Using MACE 0.3.16 and MACE-MPA-0+D3(BJ), we calculated the distance to the site's neighbours and change in volume per atom of 15 point defects in crystals that contain selenium, and the table that follows lists them for each crystal.

```
crystal,crystal structure,defect,mean distance to neighbours (Å),change in volume (%)
Cd2TeSe,P3m1,"Bi-doped, cell of 32 atoms",2.99,1.2
ScAsTeSe2,R3m,"I-doped, cell of 35 atoms",2.94,1.1
Ga2In6Se5S3,P3m1,16.7% Pb,2.87,0.2
WMoSeS3,P3m1,16.7% Bi,2.86,0.5
SnSeS,P-3m1,"Cl-doped, −0.8% biaxial strain in the (0001) plane, cell of 24 atoms",2.77,-0.2
MoSeS,R3m,14.3% Sb,2.74,1.4
InSe,R3m,"Sn-doped, cell of 28 atoms",2.67,-0.9
Ga2In2TeSe3,P3m1,12.5% Ge,2.58,0.0
W4SeS7,P3m1,"As-doped, cell of 48 atoms",2.56,-0.3
WMoSe2S2,P-6m2,"Cl-doped, cell of 24 atoms",2.53,1.5
In2SeS,R3m,"P-doped, cell of 32 atoms",2.51,-0.3
Mo2TeSe2S,P3m1,"P-doped, cell of 24 atoms",2.43,-2.4
Cd4Hg2SeS5,P3m1,"Al-doped, cell of 36 atoms",2.37,-1.3
Zn2HgSeS2,P3m1,16.7% Al,2.36,-1.4
Cd2SeSO8,Pm,"In-doped, cell of 24 atoms",2.22,-1.1
```

As for the change in volume per atom, the two ends of the range are marked by Cl-doped WMoSe2S2 with 1.5 % and by P-doped Mo2TeSe2S with -2.4 %. There is a general tendency in the table for the distance to the site's neighbours to increase as the change in volume per atom increases. Contrary to this tendency, Cl-doped WMoSe2S2 has a larger change in volume per atom than Ga2In6Se5S3 with 16.7% Pb (1.5 % against 0.2 %), while its distance to the site's neighbours is smaller (2.53 Å against 2.87 Å).